### Density of states near the Fermi level and Fermi velocity for a set of crystals of two elements

Below are the density of states near the Fermi level and Fermi velocity of 16 crystals of two elements. The values come from WC calculations done in FLEUR, not from measurement. Before these calculations, the structures had been relaxed with r2SCAN. Unlike the other columns, the mean atomic mass is simply worked out from the formula.

```
crystal     structure  DOS within 0.2 eV of the Fermi level (states/eV per atom)  mean Fermi velocity (×10⁵ m/s)  mean atomic mass (u)
LaHg        CsCl type                                                        1.5                            3.14                 169.8
Co2Ni       CdI2 type                                                        1.0                            3.28                  58.9
GaCo        CsCl type                                                        0.7                            2.63                  64.3
Pt2Mo            Immm                                                        0.6                            5.35                 162.0
TiSi             Cmmm                                                        0.6                            4.36                  38.0
YPd3       Cu3Au type                                                        0.5                            4.20                 102.0
TiAu           P4/nmm                                                        0.5                            4.17                 122.4
YSe         rock salt                                                        0.5                            8.16                  83.9
AlCo        CsCl type                                                        0.5                            3.10                  43.0
Pd3Sn           Fm-3m                                                        0.4                            8.11                 109.5
Al2In       CdI2 type                                                        0.4                           12.98                  56.3
Al2Pt    antifluorite                                                        0.4                            9.94                  83.0
In2Pd    antifluorite                                                        0.4                           11.43                 112.0
Ga2Pd    antifluorite                                                        0.4                           10.70                  82.0
LuH2         fluorite                                                        0.2                            7.12                  59.0
LiAl            Fd-3m                                                        0.2                            5.50                  17.0
```

The Fermi velocity ranges from 2.63 ×10⁵ m/s for GaCo to 12.98 ×10⁵ m/s for Al2In. In most cases, the crystal with the higher Fermi velocity has the lower density of states near the Fermi level. Against the tendency, the density of states near the Fermi level of Al2In is higher than that of LuH2 (0.4 states/eV per atom against 0.2 states/eV per atom), even though Al2In has the higher Fermi velocity (12.98 ×10⁵ m/s against 7.12 ×10⁵ m/s). Al2Pt and LiAl are another exception. Al2Pt has the higher Fermi velocity (9.94 ×10⁵ m/s against 5.50 ×10⁵ m/s), yet its density of states near the Fermi level is higher than that of LiAl (0.4 states/eV per atom against 0.2 states/eV per atom). LaHg and AlCo have nearly the same Fermi velocity (3.14 ×10⁵ m/s and 3.10 ×10⁵ m/s), but clearly different density of states near the Fermi level: 1.5 states/eV per atom against 0.5 states/eV per atom. If we take only the 3 crystals that contain cobalt, the mean Fermi velocity is 3.00 ×10⁵ m/s, compared with 7.32 ×10⁵ m/s for the remaining ones.